For 6 crystals of three elements, the Fermi velocities were obtained from PBE+SOC calculations in VASP and are collected in the following table. Prior to these calculations, all structures were relaxed at the PBE level. Unlike the other columns, the mean atomic mass is determined by the composition alone and was not calculated.

\begin{tabular}{lrrr}
\hline
crystal & structure & mean atomic mass (u) & mean Fermi velocity (×10⁵ m/s) \\
\hline
TaSiC2 & R3m & 58.26 & 3.713 \\
ZrMoN2 & P-3m1 & 53.80 & 3.435 \\
NbSiC2 & P-4m2 & 36.25 & 3.329 \\
HfMoN2 & P-3m1 & 75.61 & 3.538 \\
TiMoN2 & P-3m1 & 42.96 & 3.521 \\
K2InTl & F-43m & 99.35 & 4.764 \\
\hline
\end{tabular}

A tendency for the mean atomic mass to be higher in crystals whose Fermi velocity is higher can be seen in the table. A deviation is observed for TaSiC2 compared with HfMoN2. Its Fermi velocity is higher (3.713 ×10⁵ m/s against 3.538 ×10⁵ m/s), but its mean atomic mass (58.26 u) is lower than that of HfMoN2 (75.61 u). For the 3 crystals that contain molybdenum, the Fermi velocity averages 3.498 ×10⁵ m/s, against 3.935 ×10⁵ m/s for all other entries.